The shear modulus, mean nearest-neighbour distance and transverse speed of sound in this table rest on calculations with r2SCAN in VASP 6.6.1 and cover 7 crystals that contain antimony.

| crystal | structure | shear modulus (GPa) | mean nearest-neighbour distance (Å) | transverse speed of sound (km/s) |
|---|---|---|---|---|
| RuSbO3 | R3c | 41.94 | 2.0792 | 2.363 |
| GaBSb2 | P-4m2 | 49.99 | 2.4200 | 2.936 |
| AlGaSbP | Pm | 39.17 | 2.4435 | 3.050 |
| AlGa2Sb3 | C222_1 | 33.69 | 2.6605 | 2.581 |
| Al2GaIn3Sb6 | P31m | 26.80 | 2.7126 | 2.280 |
| KMgSb | P4/nmm | 16.10 | 3.1569 | 2.240 |
| ThSbTe | P4/nmm | 35.87 | 3.2420 | 2.019 |

A higher shear modulus generally goes along with a smaller mean nearest-neighbour distance in this table, although the trend is not strict. Compared with Al2GaIn3Sb6, ThSbTe has a higher shear modulus (35.87 GPa against 26.80 GPa) and still a mean nearest-neighbour distance that is larger (3.2420 Å against 2.7126 Å). ThSbTe shows the largest mean nearest-neighbour distance in the table, at 3.2420 Å, while RuSbO3 shows the smallest mean nearest-neighbour distance, at 2.0792 Å.